### Density of states near the Fermi level and work function for a set of films with (110) faces

Table entries give the density of states near the Fermi level and work function for 14 films with (110) faces. These values come from PBE calculations carried out in Quantum ESPRESSO. The structures were not relaxed at the level used here. They were relaxed beforehand with PBEsol.

| crystal | crystal structure | film | DOS within 0.2 eV of the Fermi level (states/eV per atom) | work function (eV) |
|---|---|---|---|---|
| Rh(110) | – | 13 Å, Rh at the surface | 1.5 | 4.7 |
| Sc2ZnPt(110) | Heusler | 4.6 Å | 1.1 | 3.6 |
| ScAg(110) | – | 10 Å, Sc at the surface | 1.1 | 3.6 |
| LaAg2(110) | Imma | 10.0 Å | 0.9 | 3.3 |
| TiW4(110) | C2/m | 8.4 Å | 0.8 | 4.4 |
| Ni2AuBi(110) | Heusler | 8.9 Å | 0.8 | 4.4 |
| LaAu2(110) | – | 8 Å, Au at the surface | 0.8 | 3.4 |
| PbBi(110) | P4/mmm | 9.8 Å | 0.6 | 3.7 |
| LaSc2S3(110) | – | 11 Å, La at the surface | 0.6 | 2.2 |
| Ta2AlGa(110) | Pmmm | 11.6 Å | 0.5 | 4.6 |
| NaLi(110) | – | 10 Å, Na at the surface | 0.5 | 3.1 |
| Zr3Si2Ge(110) | – | 10 Å, Ge at the surface | 0.4 | 4.3 |
| ZrN(110) | rock salt | 9.6 Å | 0.4 | 2.8 |
| AlPd(110) | CsCl type | 10.8 Å | 0.3 | 4.7 |

Knowing the work function of a crystal in this table says little about its density of states near the Fermi level. Averaged over the 3 crystals that contain lanthanum, the work function is 3.0 eV. The remaining crystals average 4.0 eV.